The table below lists the maximum atomic spin moment and lattice parameter a of 13 crystals of space group P-62m that contain platinum, and every value in it was calculated with PBE in VASP 6.6.1.

```json
[
  {"crystal": "FePtAs", "max. spin moment of an atom (μB)": 2.7, "a (Å)": 7.382},
  {"crystal": "VPtSi", "max. spin moment of an atom (μB)": 1.0, "a (Å)": 6.283},
  {"crystal": "V3Ga3PtRh2", "max. spin moment of an atom (μB)": 0.0, "a (Å)": 7.306},
  {"crystal": "MnPtP", "max. spin moment of an atom (μB)": 3.2, "a (Å)": 6.320},
  {"crystal": "MnPtGe", "max. spin moment of an atom (μB)": 3.5, "a (Å)": 6.611},
  {"crystal": "Ni6Cu3Pt3C5", "max. spin moment of an atom (μB)": 0.0, "a (Å)": 8.398},
  {"crystal": "TaFePt", "max. spin moment of an atom (μB)": 2.4, "a (Å)": 7.569},
  {"crystal": "Fe3Pt3SbAs2", "max. spin moment of an atom (μB)": 2.7, "a (Å)": 7.462},
  {"crystal": "Mn3Pt3Rh6B5", "max. spin moment of an atom (μB)": 3.8, "a (Å)": 9.013},
  {"crystal": "FePtSb", "max. spin moment of an atom (μB)": 2.6, "a (Å)": 7.655},
  {"crystal": "PrPtSn", "max. spin moment of an atom (μB)": 2.0, "a (Å)": 7.616},
  {"crystal": "Sc3Co2PtSn3", "max. spin moment of an atom (μB)": 0.5, "a (Å)": 7.401},
  {"crystal": "Co3Cu6Pt3B5", "max. spin moment of an atom (μB)": 0.0, "a (Å)": 8.338}
]
```

It is worth checking whether the lattice parameter a and the maximum atomic spin moment are related, but in this table there is no clear connection between them.